For 8 films with (110) faces, work function and density of states near the Fermi level were calculated with vdW-DF-cx, using SIESTA 5.4.2. The table gives the results. Before these calculations, all structures had been relaxed with PBEsol.

| crystal | crystal structure | film | work function (eV) | DOS within 0.2 eV of the Fermi level (states/eV per atom) |
|---|---|---|---|---|
| BeNi(110) | CsCl type | 11.0 Å | 5.23 | 0.41 |
| Zn2NiPt(110) | Pmmm | 10.7 Å | 4.62 | 0.38 |
| VIr(110) | P4/mmm | 11.5 Å | 4.54 | 1.07 |
| MnGaCo2(110) | Heusler | 4.0 Å | 4.51 | 1.25 |
| Fe3Co2Ni5(110) | – | 9 Å, Co at the surface | 4.47 | 1.03 |
| TiAlCo2(110) | P4/mmm | 8.3 Å | 4.31 | 0.45 |
| Mn2CoGe(110) | F-43m | 4.0 Å | 4.12 | 0.77 |
| La5Al3In2Ge5(110) | – | 8 Å, In at the surface | 3.43 | 0.50 |

1.25 states/eV per atom for MnGaCo2(110) is the highest density of states near the Fermi level listed. The lowest is 0.38 states/eV per atom, for Zn2NiPt(110). In this table, density of states near the Fermi level and work function show no clear relation.